Computed density of states near the Fermi level, change in volume per atom and distance to the site's neighbours for yttrium-doped crystals

For 10 yttrium-doped crystals, the density of states near the Fermi level, change in volume per atom and distance to the site's neighbours given below were calculated at the PBEsol level using VASP.

```
crystal    crystal structure                     defect  DOS within 0.4 eV of the Fermi level (states/eV per atom)  change in volume (%)  mean distance to neighbours (Å)
BaMn2As2              I4/mmm  Y-doped, cell of 25 atoms                                                      0.697                  -4.0                           3.6072
SrAl4                 I4/mmm  Y-doped, cell of 25 atoms                                                      0.345                  -2.2                           3.4257
SrAg2Si2              I4/mmm  Y-doped, cell of 25 atoms                                                      0.296                  -1.9                           3.2872
LaAu                    Cmcm  Y-doped, cell of 24 atoms                                                      0.811                  -1.1                           3.0865
CaSi2                   R-3m  Y-doped, cell of 36 atoms                                                      0.309                  -0.7                           3.0254
CdO                rock salt  Y-doped, cell of 32 atoms                                                      0.038                   1.2                           2.2928
ZrTiMoSi6                 P2  Y-doped, cell of 36 atoms                                                      0.321                   1.2                           2.7675
ZrNbO4                 P-4m2  Y-doped, cell of 24 atoms                                                      0.394                   1.8                           2.2293
AlPd               CsCl type  Y-doped, cell of 32 atoms                                                      0.314                   3.1                           2.7766
TiN                rock salt  Y-doped, cell of 32 atoms                                                      0.385                   3.1                           2.2271
```

- For these crystals, density of states near the Fermi level and change in volume per atom vary largely independently of one another.
- Among the crystals listed, Y-doped LaAu has the highest density of states near the Fermi level (0.811 states/eV per atom) and Y-doped CdO the lowest (0.038 states/eV per atom).
- With density of states near the Fermi level values of 0.309 states/eV per atom and 0.314 states/eV per atom, Y-doped CaSi2 and Y-doped AlPd are close in this respect. Their change in volume per atom, however, is -0.7 % and 3.1 % respectively.